## Density and volume per atom in a set of crystals that contain vanadium

Using MACE-MPA-0+D3(BJ) in MACE 0.3.16, the density and volume per atom were calculated for 12 crystals that contain vanadium, and these values make up the table below.

| crystal | structure | density (g/cm³) | volume per atom (Å³) |
|---|---|---|---|
| HfVO4 | P-4m2 | 7.895 | 10.29 |
| LuVO4 | I4_1/a | 7.004 | 11.46 |
| TiVP4O14 | P1 | 2.833 | 13.09 |
| VAsO5 | Pmn2_1 | 3.724 | 13.11 |
| NbVO5 | Cm | 3.945 | 13.46 |
| VFeSb | half-Heusler | 8.073 | 15.67 |
| MgTaVO6 | Amm2 | 4.009 | 16.21 |
| TiVO4 | P2_1/m | 2.692 | 16.74 |
| VCu3SeS3 | R3m | 4.487 | 19.28 |
| VSnS4 | P3m1 | 4.192 | 19.67 |
| VCu3Se2S2 | Cmm2 | 4.884 | 19.70 |
| VCu3Te4 | P-43m | 6.537 | 23.88 |

For these crystals, the density and the volume per atom vary without any clear connection to each other. Density can be calculated by dividing the mean atomic mass by the volume per atom. If the mass is given in u and the volume in Å³, a factor of 1.6605 converts the quotient to g/cm³. Taking only the 3 crystals that contain copper, the mean volume per atom is 20.95 Å³, while for the remaining crystals it is 14.41 Å³. The volume per atom ranges from 10.29 Å³ for HfVO4, which has the smallest volume per atom, up to 23.88 Å³ for VCu3Te4, which has the largest volume per atom.